Below are band gap and ionisation energy for 10 films that contain rubidium. Every value comes from LDA calculations done in Quantum ESPRESSO.

```
crystal	crystal structure	film	band gap (eV)	ionisation energy (eV)
RbGaClF3(100)	–	7 Å, Cl at the surface	4.9	8.19
RbF(001)	rock salt	5.5 Å	5.0	6.00
RbKNa2H4(110)	–	10 Å, Rb at the surface	2.3	3.27
RbGaBrF3(100)	–	7 Å, Br at the surface	4.0	7.21
RbScO2(11-20)	R-3m	9.6 Å	2.6	3.85
RbFeMo2O8(10-10)	P-3m1	9.7 Å	0.5	5.23
RbKF2(001)	–	11 Å, K at the surface	5.4	6.48
RbKCl2(110)	P4/mmm	12.5 Å	4.8	6.27
RbGaF4(100)	–	7 Å, F at the surface	5.4	8.90
RbLaF4(11-20)	R-3m	4.2 Å	6.1	7.52
```

RbGaF4(100) has the highest ionisation energy of the set, 8.90 eV, while the lowest ionisation energy is that of RbKNa2H4(110), 3.27 eV. As a rule, though with exceptions, the ionisation energy is higher in crystals whose band gap is larger. Compared with RbGaBrF3(100), RbF(001) has a larger band gap, 5.0 eV against 4.0 eV, and nevertheless a lower ionisation energy, 6.00 eV against 7.21 eV. The 6 crystals that contain fluorine have a mean ionisation energy of 7.38 eV, against 4.66 eV for the rest.